Table of outward shift of the neighbours, maximum shift of a host atom and maximum gap near the Fermi level: tellurium vacancies

Using VASP 6.6.1 at the PBE level, I obtained the outward shift of the neighbours, maximum shift of a host atom and maximum gap near the Fermi level of 9 tellurium vacancies, as listed below.

| crystal | crystal structure | defect | mean outward shift of neighbours (Å) | max. shift of a host atom (Å) | max. gap near the Fermi level (eV) |
|---|---|---|---|---|---|
| MgTe | zinc blende | Te vacancy, cell of 31 atoms | -0.368 | 0.4 | 1.75 |
| TeO2 | P4_32_12 | Te vacancy, cell of 23 atoms | 0.688 | 1.1 | 1.27 |
| Li2GeTeO6 | R3 | Te vacancy, cell of 39 atoms | 0.230 | 0.4 | 1.21 |
| Mg4TeSeS2 | P3m1 | Te vacancy, cell of 31 atoms | -0.263 | 0.5 | 1.20 |
| MgCd2Te2Se | P3m1 | Te vacancy (next to 4 Cd), cell of 23 atoms | -0.096 | 1.2 | 1.10 |
| Bi2Te2S | – | Te vacancy, sheet, cell of 34 atoms | -0.154 | 0.4 | 0.78 |
| Bi2TeSe2 | – | Te vacancy, sheet, cell of 34 atoms | -0.098 | 0.2 | 0.53 |
| TeSe5 | P1 | Te vacancy, cell of 29 atoms | -0.284 | 0.4 | 0.47 |
| InBi2SbTe6 | – | Te vacancy (next to 1 Bi and 2 Sb), sheet, cell of 19 atoms | -0.007 | 0.6 | 0.31 |

In this table the Te vacancy in MgTe has the largest maximum gap near the Fermi level, 1.75 eV, and the Te vacancy in InBi2SbTe6 the smallest, 0.31 eV. Knowing the maximum shift of a host atom of a crystal in this table tells me little about its maximum gap near the Fermi level.